## Ionisation energy, band gap, mean nearest-neighbour distance and electron affinity for films with (010) faces that contain chlorine

Calculations with PBEsol in GPAW 26.7.0 provided the ionisation energy, band gap, mean nearest-neighbour distance and electron affinity for the 10 films with (010) faces that contain chlorine in the following table.

| crystal | crystal structure | film | ionisation energy (eV) | band gap (eV) | mean nearest-neighbour distance (Å) | electron affinity (eV) |
|---|---|---|---|---|---|---|
| BaPCl(010) | Cc | 4.7 Å | 3.726 | 1.120 | 2.53 | 2.61 |
| BaCSNCl(010) | P2_1/m | 6.9 Å | 5.415 | 3.779 | 1.96 | 1.64 |
| AgBi2S3Cl(010) | P2_1/m | 4.0 Å | 5.430 | 1.501 | 2.47 | 3.93 |
| Rb2K3Cl5(010) | C2/m | 10.7 Å | 5.520 | 4.324 | 3.20 | 1.20 |
| Si2Ge2Cl(010) | – | 13 Å, H-capped, Cl at the surface | 5.583 | 0.251 | 2.27 | 5.33 |
| Si3GeCl(010) | – | 13 Å, H-capped, Cl at the surface | 5.672 | 0.403 | 2.26 | 5.27 |
| KNa2Cl3(010) | Immm | 14.8 Å | 6.438 | 4.949 | 2.83 | 1.49 |
| Sr2Cl3F(010) | – | 13 Å, F at the surface | 6.458 | 5.008 | 2.70 | 1.45 |
| TlBiCl4(010) | Cmmm | 20.2 Å | 6.515 | 1.663 | 2.77 | 4.85 |
| Na2CdCl4(010) | Pbam | 11.8 Å | 7.033 | 3.838 | 2.62 | 3.19 |

At 5.008 eV, the band gap of Sr2Cl3F(010) is the largest in the table, while Si2Ge2Cl(010) has the smallest, 0.251 eV. There is a tendency for the electron affinity to be smaller where the band gap is larger. Compared with BaPCl(010), TlBiCl4(010) has the larger band gap (1.663 eV against 1.120 eV), but its electron affinity, 4.85 eV, is larger than the 2.61 eV of BaPCl(010).